Sheets that contain selenium and their energy above the bulk and minimum direct gap

This update covers 9 sheets that contain selenium, with the energy above the bulk and minimum direct gap of each calculated with PBE+D3(BJ) in VASP 6.6.1.

```
crystal            form  energy above the bulk (J/m²)  minimum direct gap (eV)
SrSbSe3        2 layers                         0.266                      1.6
Ga3TeSe2   single layer                         0.301                      1.8
Ga8Se5S3       2 layers                         0.301                      1.7
NbSeSBr2       2 layers                         0.309                      1.4
ZnPbTeSe       2 layers                         0.340                      1.1
Sn5Se7S3   single layer                         0.349                      0.8
Zr3Se2S4       2 layers                         0.429                      0.8
As2Se2S        2 layers                         0.491                      0.9
TiPtSnSe6      2 layers                         0.521                      0.5
```

As a rough rule here, the higher the energy above the bulk, the smaller the minimum direct gap. Compare Ga3TeSe2 with SrSbSe3. The energy above the bulk is higher for Ga3TeSe2 (0.301 J/m² against 0.266 J/m²), but the minimum direct gap of Ga3TeSe2 is larger (1.8 eV against 1.6 eV). Of the crystals in the table, TiPtSnSe6 has the highest energy above the bulk, at 0.521 J/m², and SrSbSe3 the lowest, at 0.266 J/m².